**Band gap, lattice parameter c and volume per atom across crystals of space group I4/m that contain nitrogen**

The table below collects the band gap, lattice parameter c and volume per atom for 8 crystals of space group I4/m that contain nitrogen, computed with r2SCAN in the unnamed code. As for the mean atomic mass, that's read straight off the formula rather than computed.

```
crystal,band gap (eV),mean atomic mass (u),c (Å),volume per atom (Å³)
ZrTi4N5,0.00,35.3,4.33,10.06
LuSc4N5,0.27,42.5,4.56,11.77
Y4HfN5,0.00,60.4,4.81,13.88
HfTi4N4,0.00,47.3,4.22,10.95
Sc4InN5,1.32,36.5,4.52,11.63
YSc4N5,0.42,33.9,4.60,12.07
Sc4AlN5,0.68,27.7,4.45,10.82
Ta4N5,0.00,88.2,4.27,11.16
```

There's a trend here: go to a larger lattice parameter c and the volume per atom tends to be larger too. Not every pair fits. With 4.33 Å, ZrTi4N5 has a larger lattice parameter c than HfTi4N4 (4.22 Å), and still its volume per atom of 10.06 Å³ is smaller than that of HfTi4N4, 10.95 Å³.